# Density of states near the Fermi level, distance to the site's neighbours and change in volume per atom of point defects in crystals that contain silicon

The data set covers 7 point defects in crystals that contain silicon. For each of them the table gives the density of states near the Fermi level, distance to the site's neighbours and change in volume per atom, calculated with PBEsol in GPAW 26.7.0.

```json
[
  {"crystal": "TiCoSi", "crystal structure": "P-62m", "defect": "16.7% As", "DOS within 0.4 eV of the Fermi level (states/eV per atom)": 0.76, "mean distance to neighbours (Å)": 2.4390, "change in volume (%)": 0.858},
  {"crystal": "TiSi", "crystal structure": "Pnma", "defect": "25% Ge", "DOS within 0.4 eV of the Fermi level (states/eV per atom)": 0.41, "mean distance to neighbours (Å)": 2.6012, "change in volume (%)": 1.868},
  {"crystal": "Zr2SiGe", "crystal structure": "Pmn2_1", "defect": "25% Ga", "DOS within 0.4 eV of the Fermi level (states/eV per atom)": 0.34, "mean distance to neighbours (Å)": 2.7676, "change in volume (%)": 0.937},
  {"crystal": "WSiC2", "crystal structure": "P3m1", "defect": "16.7% B", "DOS within 0.4 eV of the Fermi level (states/eV per atom)": 0.34, "mean distance to neighbours (Å)": 1.7788, "change in volume (%)": -2.841},
  {"crystal": "Ni3IrSi3Ge", "crystal structure": "Pm", "defect": "16.7% Sb", "DOS within 0.4 eV of the Fermi level (states/eV per atom)": 0.32, "mean distance to neighbours (Å)": 2.6220, "change in volume (%)": 4.617},
  {"crystal": "W2Si3Ge", "crystal structure": "Amm2", "defect": "25% Bi", "DOS within 0.4 eV of the Fermi level (states/eV per atom)": 0.20, "mean distance to neighbours (Å)": 2.7584, "change in volume (%)": 3.426},
  {"crystal": "Si3Ge4C", "crystal structure": "R3m", "defect": "P-doped, cell of 32 atoms", "DOS within 0.4 eV of the Fermi level (states/eV per atom)": 0.14, "mean distance to neighbours (Å)": 2.3243, "change in volume (%)": -0.822}
]
```

I find the highest density of states near the Fermi level for TiCoSi with 16.7% As (0.76 states/eV per atom) and the lowest density of states near the Fermi level for P-doped Si3Ge4C (0.14 states/eV per atom). Across this table, the density of states near the Fermi level shows no clear dependence on the change in volume per atom. Averaged over the 4 crystals that contain germanium, the density of states near the Fermi level is 0.25 states/eV per atom. For the rest it is 0.50 states/eV per atom.